# Calculated mean nearest-neighbour distance and density of crystals that contain carbon

To get a feel for how such data can be read, we start from a table of 9 crystals that contain carbon. Their mean nearest-neighbour distance and density were calculated with MACE-MPA-0 in MACE 0.3.16. We should keep in mind that the mean atomic mass is fixed by the formula and is therefore not a calculated result.

| crystal | structure | mean nearest-neighbour distance (Å) | density (g/cm³) | mean atomic mass (u) |
|---|---|---|---|---|
| B4C | R-3m | 1.6221 | 2.472 | 11.1 |
| NaCNO | R3m | 1.5236 | 1.794 | 16.3 |
| SiC | wurtzite | 1.9012 | 3.135 | 20.0 |
| Si9C | Imm2 | 2.1969 | 2.416 | 26.5 |
| Ti4CrC5 | R-3m | 2.1225 | 5.186 | 30.4 |
| Si2GeC | Cmm2 | 2.0634 | 3.817 | 35.2 |
| NbCrC | P4/nmm | 2.0282 | 7.375 | 52.3 |
| Y3C2I | P-3m1 | 2.6254 | 5.388 | 69.6 |
| Hf2TiCN2 | Imm2 | 2.2117 | 10.936 | 74.1 |

If we sort the table by density, Hf2TiCN2 comes out on top with 10.936 g/cm³, and NaCNO sits at the bottom with 1.794 g/cm³. As a rule of thumb for this table, a higher mean atomic mass mostly comes with a higher density, even if not every pair of crystals follows it. The comparison of NaCNO with B4C goes against the trend. Although NaCNO has the higher mean atomic mass of the two, 16.3 u rather than 11.1 u, its density is lower: 1.794 g/cm³ against 2.472 g/cm³. Comparing NaCNO and B4C, we find that NaCNO has the heavier atoms but still the lower density. Density is the mean atomic mass divided by the volume per atom, and the volume per atom of NaCNO is 15.046 Å³, compared with 7.422 Å³ for B4C. That difference in volume explains the result.